We ran r2SCAN calculations in the unnamed plane-wave code on 12 crystals of space group R3, and the table shows the resulting band gap and volume per atom.

```
crystal        band gap (eV)  volume per atom (Å³)
AlB2N3                 5.553                 7.387
Lu2MgHfO6              5.174                12.415
LaSc2AlO6              4.784                11.986
YSc2InO6               4.554                12.621
Gd3GaO6                4.261                13.530
SrCaTi2O6              4.071                12.611
ScFeBi2O6              1.960                13.172
BaCe2SnO6              1.559                17.330
InNi2SbO6              1.376                11.034
Sr2CaGa3Ge3H3          0.819                18.621
Cr2FeCoO6              0.803                 9.530
WMoN2                  0.000                10.005
```

We could not find any clear connection between the band gap and the volume per atom in these crystals. A similar band gap does not guarantee a similar volume per atom, as Sr2CaGa3Ge3H3 and Cr2FeCoO6 show. Their band gap values are 0.819 eV and 0.803 eV, but their volume per atom values are 18.621 Å³ and 9.530 Å³.